# Crystals of space group Amm2, with calculated formation energy and volume per atom

Calculations with PBE in VASP 6.6.1 gave the formation energy and volume per atom of 14 crystals of space group Amm2, which are collected in the table.

| crystal | formation energy (eV/atom) | volume per atom (Å³) |
|---|---|---|
| KLuTi2O6 | −2.99 | 12.2 |
| HfPbO3 | −2.58 | 14.6 |
| Sr2HfPbO6 | −2.49 | 15.0 |
| NbW2O8 | −2.28 | 11.9 |
| Li2NbBiO6 | −1.72 | 15.4 |
| Li5PS4Cl2 | −1.24 | 18.9 |
| Ba2Co4AsP3 | −0.80 | 18.4 |
| HfTi4Nb5Si6 | −0.71 | 15.9 |
| HfRh3Ir3As4 | −0.37 | 15.9 |
| ErAlFe | −0.32 | 17.7 |
| Sc2InB3N6 | −0.08 | 11.0 |
| Cu8SbAs3 | 0.02 | 15.0 |
| LaMn4C | 0.08 | 14.0 |
| Mn2Cu9Bi3 | 0.19 | 16.5 |

Within this set, the formation energy gives no clear indication of the volume per atom.

Whether each of these crystals can actually be prepared is not established by such calculations. Some are known only as computed structures.